**Crystals that contain antimony: formation energy, density and elastic constant C11**

Here is what I got for 15 crystals that contain antimony. The table lists their formation energy, density and elastic constant C11, all calculated with PBE in VASP 6.6.1.

| crystal | structure | formation energy (eV/atom) | density (g/cm³) | C11 (GPa) |
|---|---|---|---|---|
| NbFeSb | half-Heusler | -0.35 | 8.5 | 311.9 |
| VFeSb | half-Heusler | -0.22 | 7.8 | 282.9 |
| Zr2Co2SbAs | R3m | -0.80 | 7.7 | 242.7 |
| SrHfSb2Te2 | P4mm | -0.73 | 7.3 | 91.0 |
| HgSiSbN | P3m1 | 0.37 | 6.8 | 100.5 |
| AlSbO3 | cubic perovskite | -1.86 | 6.2 | 319.3 |
| In2SbAs | P3m1 | -0.15 | 5.4 | 70.2 |
| GaIn2Sb3 | P3m1 | -0.12 | 5.3 | 68.2 |
| In2SbP | P3m1 | -0.11 | 5.1 | 74.9 |
| Si3Sb4 | I-43d | 0.34 | 4.9 | 28.1 |
| Al4GaInSb6 | P3m1 | -0.14 | 4.5 | 86.8 |
| Al3GaSb3As | R3m | -0.22 | 4.3 | 96.2 |
| K2Sn2SbAs | P3m1 | -0.36 | 4.0 | 45.5 |
| Al4Sb3As | P3m1 | -0.21 | 4.0 | 94.9 |
| K2Mg2SbP | P3m1 | -0.39 | 2.2 | 55.0 |

Crystals with a higher elastic constant C11 mostly have a higher density as well, though not in every case. One case that doesn't fit is Al3GaSb3As compared with In2SbAs. The elastic constant C11 of Al3GaSb3As is 96.2 GPa and that of In2SbAs is 70.2 GPa, but the density of Al3GaSb3As (4.3 g/cm³) is lower than the 5.4 g/cm³ of In2SbAs. AlSbO3 has the highest elastic constant C11 in the table at 319.3 GPa, and Si3Sb4 has the lowest elastic constant C11 at 28.1 GPa.